**Computed band gap and elastic constant C44 of crystals of space group I4/mmm**

Here we look at 16 crystals of space group I4/mmm. For each one the table gives band gap and elastic constant C44, calculated with PBE using SIESTA 5.4.2. With PBE, calculated band gaps tend to come out smaller than the measured values.

| crystal | band gap (eV) | C44 (GPa) |
|---|---|---|
| C | 2.6 | 432 |
| Sc2InN3 | 0.5 | 137 |
| Lu2InN3 | 0.6 | 121 |
| Mg3Cu2O5 | 0.0 | 98 |
| Al3Mo | 0.0 | 92 |
| Al2Mo | 0.0 | 80 |
| Au | 0.0 | 47 |
| CaSc2CO2 | 0.6 | 44 |
| Sr4As2O | 1.3 | 30 |
| BaO2 | 2.4 | 24 |
| TiH2 | 0.0 | 15 |
| Li3AuBr4 | 0.0 | 11 |
| Li3AuI4 | 0.0 | 11 |
| Li2PtH4 | 1.9 | 9 |
| Li2NiH4 | 0.3 | 5 |
| ZnCd2 | 0.0 | 1 |

Put the band gap column next to the elastic constant C44 column and no pattern appears. In this set there is no clear link between them.